We calculate the volume per atom and lattice parameter c of 7 crystals of space group I-4 that contain oxygen. We use PET-MAD-S 1.6+D3(BJ) and run the calculations in UPET 0.3.1. The table below shows the results. No calculation gives the mean atomic mass. We take it from the formula.

| crystal | mean atomic mass (u) | volume per atom (Å³) | c (Å) |
|---|---|---|---|
| CaHfTiPbO6 | 57 | 12.394 | 8.07 |
| ZrHfTiGeO8 | 43 | 10.451 | 10.44 |
| ZrHfSiGeO8 | 42 | 10.013 | 10.47 |
| SrCaZrTiO6 | 36 | 12.373 | 8.05 |
| BAsO4 | 25 | 11.282 | 6.82 |
| SrCaScVO6 | 32 | 11.688 | 7.89 |
| AlAsO4 | 28 | 15.934 | 7.52 |

Crystals with a larger lattice parameter c mostly have a higher mean atomic mass as well. An exception is ZrHfSiGeO8 against CaHfTiPbO6. Its lattice parameter c is larger (10.47 Å against 8.07 Å), yet its mean atomic mass is lower (42 u against 57 u).